Below are 13 point defects in crystals that contain germanium. For each, the table gives change in volume per atom and distance to the site's neighbours as calculated with PBE in GPAW 26.7.0.

```
crystal,crystal structure,defect,change in volume (%),mean distance to neighbours (Å)
Zr5Ge3,P6_3/mcm,16.7% Ga,0.443,2.973
Si5Ge8Sn3,Pmm2,"Sb-doped, cell of 32 atoms",2.587,2.699
Ge3Sn,P3m1,"As-doped, cell of 36 atoms",0.335,2.650
SiGe,Pnma,"Sb-doped, cell of 32 atoms",1.714,2.630
Si5Ge6Sn,P-4m2,20% Al,1.806,2.528
Ge5Sn3,R3,"Si-doped, cell of 32 atoms",-0.562,2.489
Si5Ge3,P3m1,"As-doped, cell of 32 atoms",0.070,2.464
Si5Ge6Pb,P3m1,5% Ga,-0.015,2.461
Ge,P6_3/mmc,"3.12% Ga, −3% biaxial strain in the (0001) plane",0.150,2.435
SiGe5C2,P-42m,"Al-doped, cell of 32 atoms",0.029,2.404
SiGe3,P3m1,"B-doped, cell of 32 atoms",-2.659,2.183
SiGeSnN4,Pm,"Al-doped, cell of 28 atoms",-1.497,1.845
SiGeO4,C2,4.17% N,-0.657,1.712
```

The distance to the site's neighbours follows the change in volume per atom in most cases. A larger change in volume per atom tends to mean a larger distance to the site's neighbours. An example that breaks the trend is Ge with 3.12% Ga, whose change in volume per atom of 0.150 % is larger than the −0.562 % of Si-doped Ge5Sn3, but whose distance to the site's neighbours of 2.435 Å is smaller than the 2.489 Å of Si-doped Ge5Sn3.